Below you will find 6 crystals that contain aluminium, together with their Poisson's ratio, entropy at 298 K and c-axis thermal expansion coefficient at 300 K. These numbers were calculated using VASP 6.6.1 and PBEsol. Bear in mind that the mean atomic mass needs no calculation of this kind, since it comes straight from the formula.

| crystal | structure | Poisson's ratio | entropy at 298 K (J/(K·mol of atoms)) | mean atomic mass (u) | c-axis thermal expansion coefficient at 300 K (×10⁻⁶/K) |
|---|---|---|---|---|---|
| AlB2SbP2 | P3m1 | 0.2231 | 18.39 | 38.7 | 2 |
| ScAlGaN3 | P3m1 | 0.2444 | 15.77 | 30.6 | 10 |
| GaAlAs2 | P3m1 | 0.2618 | 30.66 | 61.6 | 5 |
| InAlN2 | P3m1 | 0.3053 | 16.95 | 42.5 | 2 |
| YAlN2 | P3m1 | 0.3677 | 17.72 | 36.0 | -1 |
| Al3Ni | P-6m2 | 0.3860 | 26.75 | 34.9 | 10 |

The highest Poisson's ratio in this table is that of Al3Ni, 0.3860, while the lowest is that of AlB2SbP2, 0.2231. Knowing the entropy at 298 K of a crystal in this table tells us little about its Poisson's ratio.